### Calculated elastic constant C12 and minimum direct gap of crystals of space group I4/mmm

I ran r2SCAN calculations in VASP 6.6.1 for 8 crystals of space group I4/mmm, and the table below gives the elastic constant C12 and minimum direct gap that came out of them. I included the mean atomic mass, though it comes from the formula alone and not from the calculations.

```
crystal  C12 (GPa)  minimum direct gap (eV)  mean atomic mass (u)
YSc2N3          82                     0.68                  36.8
Sc2InN3         79                     0.96                  41.1
SrC2            32                     2.79                  37.2
AlO            224                     3.57                  21.5
Cu2PbS2         46                     0.39                  79.7
SrCu2S2         22                     1.43                  55.8
CaCu2S2         28                     1.41                  46.3
Y2GaN3          52                     1.25                  48.3
```

The elastic constant C12 tends to move opposite to the mean atomic mass, in the sense that crystals whose mean atomic mass is higher mostly have a lower elastic constant C12. An example that does not follow the pattern is Cu2PbS2, whose mean atomic mass of 79.7 u exceeds the 46.3 u of CaCu2S2, while the elastic constant C12 of Cu2PbS2 (46 GPa) is higher than that of CaCu2S2 (28 GPa). Of all the crystals in the table, AlO has the highest elastic constant C12, at 224 GPa, while SrCu2S2 has the lowest, at 22 GPa.